# Crystals of four elements: volume per atom and density

For 11 crystals of four elements, we calculated the volume per atom and density. The calculations used PET-MAD-S 1.6 and were carried out in UPET. The calculations did not produce the mean atomic mass. It follows from the formula of each crystal.

```
crystal       structure  volume per atom (Å³)  mean atomic mass (u)  density (g/cm³)
Sr2TiNbO6        P4/mmm                  12.6                    41            5.433
AlCuBrN      I2_12_12_1                  16.3                    46            4.691
HfTiBN              R3m                  11.7                    63            8.947
ScSb2S4I         P4/mmm                  31.5                    68            3.585
Zn4TeSe2S          Pmm2                  23.2                    72            5.174
GaIn3As2N2         Pmm2                  20.0                    74            6.131
MgIn2SnAs4           P1                  28.1                    84            4.961
Ga3InSb2As2        Fmm2                  27.1                    90            5.484
AlGa3In2Sb6        P3m1                  31.0                   100            5.340
ZnCdHgTe3            P1                  32.9                   127            6.412
Hg4PbTe4Se          R3m                  36.5                   160            7.274
```

At the top of the volume per atom scale sits Hg4PbTe4Se, with 36.5 Å³. At the bottom sits HfTiBN, with 11.7 Å³. There is a clear tendency here. The mean atomic mass is usually higher when the volume per atom is larger. Compare ScSb2S4I with Ga3InSb2As2. The volume per atom is 31.5 Å³ for ScSb2S4I and 27.1 Å³ for Ga3InSb2As2. The mean atomic mass is 68 u for ScSb2S4I and 90 u for Ga3InSb2As2. So ScSb2S4I has the larger volume per atom but the lower mean atomic mass. Split the table in two. The 3 crystals that contain nitrogen average 16.0 Å³ in volume per atom, and the remaining ones average 27.9 Å³. Calculations like these cannot tell whether every one of these crystals can actually be made. Some of them exist only on paper.